Calculated formation energies: crystals of three elements

Here 14 crystals of three elements are listed with formation energies. These values were calculated in VASP 6.6.1 with PBEsol+D3(BJ). The mean atomic mass is not a calculated result. It follows from the formula.

```
crystal,structure,formation energy (eV/atom),mean atomic mass (u)
In2AsP,P3m1,-0.13,83.9
InBP2,P-4m2,0.06,46.9
BiSbTe3,C2/m,-0.16,142.7
Ca3SeC,Pm-3m,-0.64,42.2
MgAl2H8,P-3m1,0.01,7.8
SiGe2C3,P3m1,0.16,34.9
Mg2AsN3,Cmc2_1,-0.68,27.6
Cd4Se3S,P-43m,-0.52,89.8
NaHS,P2_1/m,-0.80,18.7
Zn5TeSe4,I-4m2,-0.53,77.0
In2CdO4,spinel,-1.56,58.0
CdSiN2,P-6m2,0.88,42.1
ZnSnN2,P-6m2,0.63,53.0
NaHS,Pbcm,-0.79,18.7
```

Sorting the table by the mean atomic mass does not bring the formation energies into any clear order.